Computed work function and maximum atomic spin moment for a set of films that contain oxygen

Listed in this table are 12 films that contain oxygen, together with their work function and maximum atomic spin moment. All values were calculated with PBE using GPAW.

| crystal | crystal structure | film | work function (eV) | max. spin moment of an atom (μB) |
|---|---|---|---|---|
| Na2CuO2(010) | Immm | 4.5 Å | 2.762 | 0.42 |
| Zn2CuO3(110) | – | 10 Å, Cu at the surface | 5.751 | 0.43 |
| V2SeO3(100) | – | 9 Å, Se at the surface | 5.199 | 1.42 |
| V2O3(0001) | R-3c | 9.6 Å | 3.276 | 1.72 |
| Sr2CoReO6(100) | I4/m | 5.6 Å | 3.695 | 2.09 |
| SrMnPbO4(001) | – | 12 Å, Pb at the surface | 4.102 | 2.65 |
| SrFePbO4(001) | – | 12 Å, Pb at the surface | 3.639 | 2.70 |
| Sr2FeO4(001) | I4/mmm | 12.4 Å | 2.437 | 2.79 |
| FeSbO4(110) | I4_1md | 4.7 Å | 6.533 | 3.82 |
| Mn2FeO3(110) | – | 9 Å, Fe at the surface | 3.749 | 4.11 |
| MnZn3O4(10-10) | – | 11 Å, Mn at the surface | 3.805 | 4.18 |
| MnO(110) | rock salt | 7.9 Å | 3.410 | 4.25 |

The largest work function in the table belongs to FeSbO4(110) (6.533 eV). The smallest is that of Sr2FeO4(001) (2.437 eV). Within this set of crystals, the maximum atomic spin moment shows no evident dependence on the work function.